# Transverse speed of sound, lattice parameter c and shear modulus of crystals of space group C222

We ran GFN1-xTB calculations in tblite on 13 crystals of space group C222, and what you see in the table are the resulting transverse speed of sound, lattice parameter c and shear modulus. The mean atomic mass is set by the formula alone, and the calculations don't enter into it.

```
crystal       transverse speed of sound (km/s)  c (Å)  shear modulus (GPa)  mean atomic mass (u)
In3AsP2                                   2.07  6.003                   21                    80
In6P5N                                    2.31  5.849                   25                    71
AlGa2As3                                  2.48  5.699                   29                    65
Al4GaInAs6                                2.25  5.703                   23                    62
Al2Ga4As5P                                2.62  5.691                   31                    62
Al4Ga2SbAs4P                              2.55  5.681                   27                    58
AlGa2In2P5                                2.90  5.729                   33                    55
Si4GeSn                                   3.18  5.732                   36                    51
Al4GaInP6                                 3.42  5.652                   35                    40
Al5InP6                                   3.53  5.630                   34                    36
Al6AsP5                                   3.80  5.559                   36                    33
B6SbAsP4                                  5.41  4.686                  122                    32
Al6P5N                                    3.97  5.422                   36                    28
```

For shear modulus, the two ends are B6SbAsP4 at 122 GPa and In3AsP2 at 21 GPa. If you sort by transverse speed of sound, you'll see that the shear modulus mostly goes up along with it, so a higher transverse speed of sound tends to come with a higher shear modulus. Against the trend, Al5InP6 has a higher transverse speed of sound than Si4GeSn, 3.53 km/s against 3.18 km/s, and a shear modulus that is lower, 34 GPa against 36 GPa.